# Crystals with the half-Heusler structure: band gap, mean nearest-neighbour distance and maximum atomic spin moment

For each of 15 crystals with the half-Heusler structure, the table gives the band gap, mean nearest-neighbour distance and maximum atomic spin moment as calculated with PBE in Quantum ESPRESSO 7.5. Band gaps from PBE typically fall short of measured values.

```
crystal,band gap (eV),mean nearest-neighbour distance (Å),max. spin moment of an atom (μB)
CoNiSi,0.0,2.3262,1.338
AlCoNi,0.0,2.3780,0.892
MnCoAs,0.0,2.3994,3.009
CoMoSi,0.0,2.4015,0.347
NiMoSi,0.0,2.4251,0.897
CuClF,0.0,2.4329,0.566
MnNiAs,0.0,2.4430,3.510
HfCoSi,0.0,2.5054,0.449
VPtSi,0.0,2.5183,0.987
MnClF,2.4,2.5229,4.443
MnCoSb,0.0,2.5237,3.184
MnNiSb,0.0,2.5591,3.625
MnPdSb,0.0,2.6941,3.947
MnPtSb,0.0,2.6979,3.885
MnAuSb,0.0,2.7922,4.210
```

The mean nearest-neighbour distance and the maximum atomic spin moment broadly move together: crystals with a larger mean nearest-neighbour distance generally have a larger maximum atomic spin moment. Compare HfCoSi with CoNiSi: the mean nearest-neighbour distance is 2.5054 Å against 2.3262 Å, so larger for HfCoSi, while the maximum atomic spin moment of HfCoSi is smaller, 0.449 μB against 1.338 μB.

Similarly, CuClF has a larger mean nearest-neighbour distance than MnCoAs, at 2.4329 Å compared with 2.3994 Å, while its maximum atomic spin moment is smaller, at 0.566 μB compared with 3.009 μB. Along the series MnNiSb 2.5591 Å, MnPdSb 2.6941 Å, MnPtSb 2.6979 Å, where one element moves down its group, the mean nearest-neighbour distance rises at every step.